## Linear thermal expansion coefficient at 300 K, entropy at 298 K, lattice parameter a and Debye temperature of crystals of space group Pm-3m that contain carbon from calculation

The linear thermal expansion coefficient at 300 K, entropy at 298 K, lattice parameter a and Debye temperature shown in the table for 12 crystals of space group Pm-3m that contain carbon are not measured but computed, using PBEsol as implemented in VASP 6.6.1.

```
crystal,linear thermal expansion at 300 K (×10⁻⁶/K),entropy at 298 K (J/(K·mol of atoms)),a (Å),elastic Debye temperature (K)
ZrTa3C4,5.26,19.09,4.4927,623
Zr3HfC4,5.43,17.11,4.6548,653
Hf4C3N,5.57,20.03,4.5772,568
Zr4C3N,5.77,16.99,4.6426,730
ZrTi3C4,6.02,13.63,4.4061,855
Ti4C3N,6.04,12.69,4.2707,978
Zr3TiC4,6.11,15.98,4.5938,742
Ti4CN3,6.37,13.67,4.2264,993
Sc3AlC,7.33,23.32,4.4713,654
Sc3SnC,8.19,25.69,4.4844,529
Y3PbC,8.76,34.71,4.8558,349
Lu3PbC,9.16,38.32,4.7183,290
```

The table suggests that the lattice parameter a runs against the Debye temperature, so that a higher Debye temperature generally goes along with a smaller lattice parameter a. Compare Zr4C3N with Sc3SnC: Zr4C3N has the higher Debye temperature, 730 K against 529 K, while its lattice parameter a of 4.6426 Å is larger than the 4.4844 Å of Sc3SnC.

Another case runs against the tendency too. The Debye temperature of Zr3HfC4 is higher than that of Hf4C3N, 653 K as against 568 K, but Zr3HfC4 shows a larger lattice parameter a, 4.6548 Å as opposed to 4.5772 Å. A mean lattice parameter a of 4.3742 Å is found for the 4 crystals that contain titanium, against 4.6121 Å for all the rest. The two ends of the table in lattice parameter a are Y3PbC, with 4.8558 Å, and Ti4CN3, with 4.2264 Å, the former having the largest lattice parameter a and the latter the smallest lattice parameter a.